Calculations with AM05 in Quantum ESPRESSO give the densities of states near the Fermi level of 7 crystals of space group F-43m. The table collects the results. Before these calculations, all structures were relaxed with PBE. Unlike the other columns, the mean atomic mass requires no calculation. The formula determines it.

| crystal | DOS within 0.2 eV of the Fermi level (states/eV per atom) | mean atomic mass (u) |
|---|---|---|
| BaSrCrBiSe6 | 0.88 | 96 |
| Sc2AlAg | 1.38 | 56 |
| SrCrPbBiSe6 | 0.83 | 103 |
| Li2AlAg | 0.33 | 37 |
| LuNi4Sn | 0.91 | 88 |
| AlCd2Ag | 0.40 | 90 |
| Zn2AlAg | 0.39 | 66 |

Here the mean atomic mass does not follow the density of states near the Fermi level in any clear way.